The following table contains calculated values of the mean nearest-neighbour distance, density and formation energy for 9 crystals that contain nickel. The calculations were performed in UPET with PET-OMat-S.

```json
[
  {"crystal": "CoNi3Si4 (Pm)", "mean nearest-neighbour distance (Å)": 2.281, "density (g/cm³)": 6.0, "formation energy (eV/atom)": -0.496},
  {"crystal": "Al6NiRu (P-6m2)", "mean nearest-neighbour distance (Å)": 2.494, "density (g/cm³)": 4.4, "formation energy (eV/atom)": -0.432},
  {"crystal": "Ti2NiW (P4/mmm)", "mean nearest-neighbour distance (Å)": 2.677, "density (g/cm³)": 9.4, "formation energy (eV/atom)": -0.213},
  {"crystal": "AlNi3C (Pm-3m)", "mean nearest-neighbour distance (Å)": 2.037, "density (g/cm³)": 6.7, "formation energy (eV/atom)": -0.194},
  {"crystal": "Ni2HgSn (P-6m2)", "mean nearest-neighbour distance (Å)": 2.625, "density (g/cm³)": 10.3, "formation energy (eV/atom)": -0.078},
  {"crystal": "Ni4Cu5Sn3 (P3m1)", "mean nearest-neighbour distance (Å)": 2.590, "density (g/cm³)": 9.2, "formation energy (eV/atom)": -0.076},
  {"crystal": "CrNiB8 (C2/m)", "mean nearest-neighbour distance (Å)": 1.790, "density (g/cm³)": 4.3, "formation energy (eV/atom)": -0.044},
  {"crystal": "Fe2Co2NiRu (I4mm)", "mean nearest-neighbour distance (Å)": 2.506, "density (g/cm³)": 9.3, "formation energy (eV/atom)": 0.062},
  {"crystal": "CdNi2Ru (Heusler)", "mean nearest-neighbour distance (Å)": 2.621, "density (g/cm³)": 9.9, "formation energy (eV/atom)": 0.311}
]
```

At 2.677 Å, the mean nearest-neighbour distance of Ti2NiW is the largest in this set. That of CrNiB8, at 1.790 Å, is the smallest. The data indicate that mean nearest-neighbour distance and density tend to increase together. A larger mean nearest-neighbour distance is mostly accompanied by a higher density. One exception is Al6NiRu, compared with AlNi3C. Although the mean nearest-neighbour distance of Al6NiRu is larger (2.494 Å against 2.037 Å), its density (4.4 g/cm³) is lower than that of AlNi3C (6.7 g/cm³). Al6NiRu and Fe2Co2NiRu have almost equal mean nearest-neighbour distances, 2.494 Å and 2.506 Å. Their densities, however, are clearly different: 4.4 g/cm³ and 9.3 g/cm³.